### Crystals that contain germanium: minimum direct gaps

We calculated the minimum direct gaps of 8 crystals that contain germanium with PBE0. The calculations used VASP 6.6.1. The table gives the results. The crystal structures were relaxed with rev-vdW-DF2 beforehand. Unlike the other columns, the mean atomic mass needs no calculation. The formula gives it.

| crystal | structure | minimum direct gap (eV) | mean atomic mass (u) |
|---|---|---|---|
| ZnGeO2 | P4mm | 3.850 | 43 |
| GeS | Pnma | 2.577 | 52 |
| Sc2Ge2O5 | P-3m1 | 2.426 | 35 |
| Sc2Ge2S5 | P-3m1 | 2.060 | 44 |
| Ge2SeS | Amm2 | 1.951 | 64 |
| ScGaGe2S5 | P3m1 | 1.929 | 47 |
| Sc2Ge2Se5 | P-3m1 | 1.860 | 70 |
| Ge2Bi2Te5 | R3m | 0.897 | 133 |

ZnGeO2 has the largest minimum direct gap, 3.850 eV. Ge2Bi2Te5 has the smallest minimum direct gap, 0.897 eV. A trend links the two properties. When the minimum direct gap is larger, the mean atomic mass is usually lower.

Compare GeS with Sc2Ge2S5. The minimum direct gap of GeS is larger, at 2.577 eV against 2.060 eV. But its mean atomic mass is higher, at 52 u against 44 u. In the series Sc2Ge2O5 2.426 eV, Sc2Ge2S5 2.060 eV, Sc2Ge2Se5 1.860 eV, one element moves down its group. The minimum direct gap falls at each step.